**Sheets that contain cadmium: energy above the bulk, minimum direct gap and layer spacing**

Here we have 6 sheets that contain cadmium, and for each one the energy above the bulk, minimum direct gap and layer spacing were calculated with r2SCAN+D3(BJ), using GPAW 26.7.0.

```json
[
  {"crystal": "CdCl2", "form": "3 layers", "energy above the bulk (J/m²)": 0.199, "minimum direct gap (eV)": 4.4, "layer spacing (Å)": 5.880},
  {"crystal": "CdPbTe2", "form": "2 layers", "energy above the bulk (J/m²)": 0.268, "minimum direct gap (eV)": 1.1, "layer spacing (Å)": 8.587},
  {"crystal": "CdBr2", "form": "2 layers", "energy above the bulk (J/m²)": 0.199, "minimum direct gap (eV)": 3.7, "layer spacing (Å)": 6.333},
  {"crystal": "CdSnS2", "form": "2 layers", "energy above the bulk (J/m²)": 0.337, "minimum direct gap (eV)": 0.7, "layer spacing (Å)": 7.719},
  {"crystal": "CdI2", "form": "3 layers", "energy above the bulk (J/m²)": 0.197, "minimum direct gap (eV)": 2.9, "layer spacing (Å)": 6.943},
  {"crystal": "CdGeBr6", "form": "2 layers", "energy above the bulk (J/m²)": 0.199, "minimum direct gap (eV)": 1.8, "layer spacing (Å)": 6.155}
]
```

If you sort by layer spacing, the minimum direct gaps tend to drop as you go, so a larger layer spacing mostly goes with a smaller minimum direct gap. An exception is CdPbTe2: its layer spacing is larger than that of CdSnS2 (8.587 Å against 7.719 Å), yet its minimum direct gap is larger (1.1 eV against 0.7 eV). If you run down the column, CdPbTe2 has the largest layer spacing at 8.587 Å, and CdCl2 has the smallest at 5.880 Å.